# Band gap and bulk modulus of crystals of space group P3m1

The band gap and bulk modulus of 6 crystals of space group P3m1 were computed at the LDA level with SIESTA 5.4.2. The table below collects the results.

```
crystal       band gap (eV)  bulk modulus (GPa)
In2CS                 0.000               77.62
AlInP2                1.341               77.24
Zn4Hg2Te3Se3          0.000               65.00
MgCd2Se3              1.039               59.35
GeSnSe2S2             0.000               50.04
AlSiPS                0.626               37.25
```

A similar bulk modulus did not mean a similar band gap: In2CS and AlInP2 had 77.62 GPa and 77.24 GPa, yet 0.000 eV and 1.341 eV. The band gap showed no clear dependence on bulk modulus across the table. Averaged over the 3 crystals that contain sulfur, the band gap was 0.209 eV. For the remaining crystals the mean was 0.793 eV. With LDA, calculated band gaps usually came out smaller than measured values.